## Calculated formation energy, mean nearest-neighbour distance and density of states near the Fermi level of crystals of space group P4/mmm

We calculated the formation energy, mean nearest-neighbour distance and density of states near the Fermi level of 7 crystals of space group P4/mmm with AM05, using SIESTA. The results are collected in the table. The mean atomic mass column needs no calculation, since it follows from the formula alone.

\begin{tabular}{lrrrr}
\hline
crystal & mean atomic mass (u) & formation energy (eV/atom) & mean nearest-neighbour distance (Å) & DOS within 0.2 eV of the Fermi level (states/eV per atom) \\
\hline
La6MgInC2 & 99.66 & -0.1669 & 2.819 & 1.101 \\
Fe4Co3Ni & 57.36 & 0.0140 & 2.421 & 1.012 \\
Fe4Co3Pt & 74.41 & -0.0419 & 2.443 & 0.720 \\
Fe4Co3Pd & 63.32 & -0.0028 & 2.442 & 0.692 \\
BaAl2SnO6 & 40.60 & -2.3974 & 2.020 & 0.248 \\
CdCuO2 & 51.99 & -0.8064 & 2.053 & 0.207 \\
GaPd5P & 90.40 & -0.6031 & 2.493 & 0.128 \\
\hline
\end{tabular}

In this table, ranking the crystals by mean atomic mass and ranking them by mean nearest-neighbour distance gives identical lists.